# Calculated mean nearest-neighbour distance and density of crystals that contain silicon

This table covers 10 crystals that contain silicon. Their mean nearest-neighbour distance and density were obtained from calculations with rev-vdW-DF2 in VASP. The mean atomic mass is not a calculated result but follows directly from the chemical formula.

```
crystal            mean nearest-neighbour distance (Å)  density (g/cm³)  mean atomic mass (u)
PtSiSnC (P3m1)                                   2.148             8.94                 88.47
HfTiSi2Ge2 (F222)                                2.645             7.35                 71.30
SiSe2 (P6_3/mmc)                                 2.576             5.04                 62.01
Zn3SiSe (P3m1)                                   2.471             5.09                 60.64
BeIn2SiC2 (P-6m2)                                2.127             4.94                 48.46
Cu2SiSnO4 (Cm)                                   1.896             4.60                 42.24
Si4Ge2SnC3 (R3m)                                 2.101             4.59                 41.23
SiS2 (rutile)                                    2.244             2.90                 30.74
SiS2 (P2_1/c)                                    2.145             2.25                 30.74
Si3GeC2 (P6_3mc)                                 1.980             3.59                 30.15
```

Crystals with a higher mean atomic mass generally have a higher density as well. Take SiS2 (P2_1/c) and Si3GeC2. The mean atomic mass of SiS2 (P2_1/c) is higher, 30.74 u against 30.15 u, but its density, 2.25 g/cm³, is lower than that of Si3GeC2, 3.59 g/cm³.

The lower density of SiS2 (P2_1/c) compared with Si3GeC2 follows entirely from its larger volume per atom, 22.6 Å³ against 13.9 Å³, which outweighs its heavier atoms. PtSiSnC shows the highest density in the table (8.94 g/cm³), while SiS2 (P2_1/c) shows the lowest density (2.25 g/cm³).